We calculated the band gaps of 8 crystals of three elements with HSE03, using VASP. The results are listed below. The geometries used here come from earlier relaxations with LDA. The column for mean atomic mass comes from the formula, not from the calculations.

| crystal | band gap (eV) | mean atomic mass (u) |
|---|---|---|
| Mg4CdO5 (Immm) | 3.84 | 29 |
| MgZnO2 (Cm) | 3.52 | 30 |
| YAlO3 (R-3) | 6.27 | 33 |
| ScNbO4 (P-4m2) | 3.06 | 34 |
| NaBrF (I4/mmm) | 1.77 | 41 |
| YNbO4 (P-4m2) | 2.91 | 41 |
| GaInN2 (P3m1) | 1.34 | 53 |
| PbGeO3 (Cm) | 0.47 | 66 |

The mean atomic mass and the band gap tend to move in opposite directions: a higher mean atomic mass usually comes with a smaller band gap. The tendency does not hold for YAlO3 and Mg4CdO5. Although YAlO3 has a higher mean atomic mass (33 u against 29 u), its band gap of 6.27 eV is larger than the 3.84 eV of Mg4CdO5. The band gap ranges from 0.47 eV for PbGeO3 to 6.27 eV for YAlO3.